This table holds the calculated Poisson's ratio, density, elastic constant C13 and bulk modulus of 11 crystals that contain nitrogen. The calculations were done in CP2K at the PBE level.

| crystal | structure | Poisson's ratio | density (g/cm³) | C13 (GPa) | bulk modulus (GPa) |
|---|---|---|---|---|---|
| TaN | WC type | 0.21 | 14.95 | 136 | 336.9 |
| MoN | NiAs type | 0.34 | 8.98 | 228 | 337.5 |
| InN | wurtzite | 0.31 | 6.56 | 75 | 120.3 |
| GaInN2 | P3m1 | 0.29 | 6.26 | 80 | 137.4 |
| Co2NCl | P-4m2 | 0.38 | 5.38 | 67 | 103.7 |
| YGaN2 | R3m | 0.38 | 5.08 | 79 | 117.8 |
| Al2GaInN4 | P-4m2 | 0.27 | 5.01 | 129 | 165.1 |
| Al2InAs2N | I-4m2 | 0.30 | 4.66 | 59 | 77.6 |
| RbScZnN2 | P-4m2 | 0.35 | 3.81 | 14 | 52.6 |
| AlN | wurtzite | 0.23 | 3.20 | 92 | 188.8 |
| AlB2PN2 | P3m1 | 0.23 | 3.12 | 65 | 200.0 |

On the whole, a higher elastic constant C13 tends to come with a higher bulk modulus. This does not hold for GaInN2 and AlB2PN2. The elastic constant C13 of GaInN2 is higher (80 GPa against 65 GPa), but its bulk modulus of 137.4 GPa is lower than the 200.0 GPa of AlB2PN2.